### Results for crystals of space group R3 that contain nitrogen: volume per atom, refractive index and shear modulus

Using PBEsol in VASP 6.6.1, we computed the volume per atom, refractive index and shear modulus of 7 crystals of space group R3 that contain nitrogen. The table summarizes these results.

```json
[
  {"crystal": "B6PN5", "volume per atom (Å³)": 6.8, "long-wavelength refractive index": 2.38, "shear modulus (GPa)": 296},
  {"crystal": "Si3Ge3N8", "volume per atom (Å³)": 10.4, "long-wavelength refractive index": 2.27, "shear modulus (GPa)": 121},
  {"crystal": "Al5GaN6", "volume per atom (Å³)": 10.6, "long-wavelength refractive index": 2.18, "shear modulus (GPa)": 117},
  {"crystal": "ScAl5N6", "volume per atom (Å³)": 11.0, "long-wavelength refractive index": 2.24, "shear modulus (GPa)": 95},
  {"crystal": "SiBPN4", "volume per atom (Å³)": 11.8, "long-wavelength refractive index": 1.95, "shear modulus (GPa)": 88},
  {"crystal": "Hf3Si3N8", "volume per atom (Å³)": 11.5, "long-wavelength refractive index": 2.58, "shear modulus (GPa)": 76},
  {"crystal": "Zr3Si3N8", "volume per atom (Å³)": 11.7, "long-wavelength refractive index": 2.68, "shear modulus (GPa)": 72}
]
```

We observe an inverse trend between the shear modulus and the volume per atom. Exceptions may occur. SiBPN4 and Hf3Si3N8 form an exception. SiBPN4 leads in shear modulus, with 88 GPa against 76 GPa. Its volume per atom is larger nonetheless, with 11.8 Å³ against 11.5 Å³. The 4 crystals that contain silicon have a mean shear modulus of 89 GPa. The remaining crystals average 169 GPa.